Crystals that contain bismuth: calculated density and volume per atom

Listed below are 16 crystals that contain bismuth together with their density and volume per atom, as calculated with PBEsol in GPAW. Unlike the other columns, the mean atomic mass is not calculated but read off from the formula.

```json
[
  {"crystal": "Sc2AlBi3 (P-6m2)", "density (g/cm³)": 7.746, "volume per atom (Å³)": 26.576, "mean atomic mass (u)": 123.97},
  {"crystal": "Ga2In2BiAs3 (P3m1)", "density (g/cm³)": 6.043, "volume per atom (Å³)": 27.573, "mean atomic mass (u)": 100.35},
  {"crystal": "BiSe (NiAs type)", "density (g/cm³)": 8.969, "volume per atom (Å³)": 26.656, "mean atomic mass (u)": 143.98},
  {"crystal": "CsBiF4 (R-3m)", "density (g/cm³)": 5.924, "volume per atom (Å³)": 19.523, "mean atomic mass (u)": 69.65},
  {"crystal": "Ca2Y2Bi2C (P-6m2)", "density (g/cm³)": 5.578, "volume per atom (Å³)": 29.256, "mean atomic mass (u)": 98.28},
  {"crystal": "AgAu2Bi (P-6m2)", "density (g/cm³)": 13.115, "volume per atom (Å³)": 22.499, "mean atomic mass (u)": 177.70},
  {"crystal": "Ba2Pd4BiAs3 (I4mm)", "density (g/cm³)": 8.265, "volume per atom (Å³)": 22.784, "mean atomic mass (u)": 113.41},
  {"crystal": "Rb2HgBiF6 (Fm-3m)", "density (g/cm³)": 5.406, "volume per atom (Å³)": 21.333, "mean atomic mass (u)": 69.45},
  {"crystal": "BiAs6 (C2/m)", "density (g/cm³)": 7.306, "volume per atom (Å³)": 21.382, "mean atomic mass (u)": 94.07},
  {"crystal": "Nb2AuBiO6 (Pmm2)", "density (g/cm³)": 8.808, "volume per atom (Å³)": 12.966, "mean atomic mass (u)": 68.78},
  {"crystal": "BiVO4 (P2/m)", "density (g/cm³)": 7.064, "volume per atom (Å³)": 12.691, "mean atomic mass (u)": 53.99},
  {"crystal": "K4ZnBi2 (C222_1)", "density (g/cm³)": 3.828, "volume per atom (Å³)": 39.642, "mean atomic mass (u)": 91.39},
  {"crystal": "InBi (CsCl type)", "density (g/cm³)": 9.669, "volume per atom (Å³)": 27.805, "mean atomic mass (u)": 161.90},
  {"crystal": "Sr6BiAsN2 (Fm-3m)", "density (g/cm³)": 5.187, "volume per atom (Å³)": 26.817, "mean atomic mass (u)": 83.76},
  {"crystal": "BiSb (P2/m)", "density (g/cm³)": 8.492, "volume per atom (Å³)": 32.336, "mean atomic mass (u)": 165.37},
  {"crystal": "AlBiO4 (P3_221)", "density (g/cm³)": 5.377, "volume per atom (Å³)": 15.440, "mean atomic mass (u)": 49.99}
]
```

As a rule, crystals with a higher density also tend to have a higher mean atomic mass, though the tendency is not strict. One exception is Nb2AuBiO6: its density of 8.808 g/cm³ is higher than that of Ga2In2BiAs3 (6.043 g/cm³), but its mean atomic mass, 68.78 u, is lower than the 100.35 u of Ga2In2BiAs3. One might expect the crystal with heavier atoms to be the denser one. For Ga2In2BiAs3 and Nb2AuBiO6 this is not so, because the volume per atom of Ga2In2BiAs3, 27.573 Å³, is enough above that of Nb2AuBiO6, 12.966 Å³, to make Ga2In2BiAs3 the less dense. In this set, no crystal exceeds AgAu2Bi in density (13.115 g/cm³), and none falls below K4ZnBi2 (3.828 g/cm³). Compare BiSe and Nb2AuBiO6: the density is 8.969 g/cm³ and 8.808 g/cm³, nearly identical, whereas the mean atomic mass is 143.98 u and 68.78 u.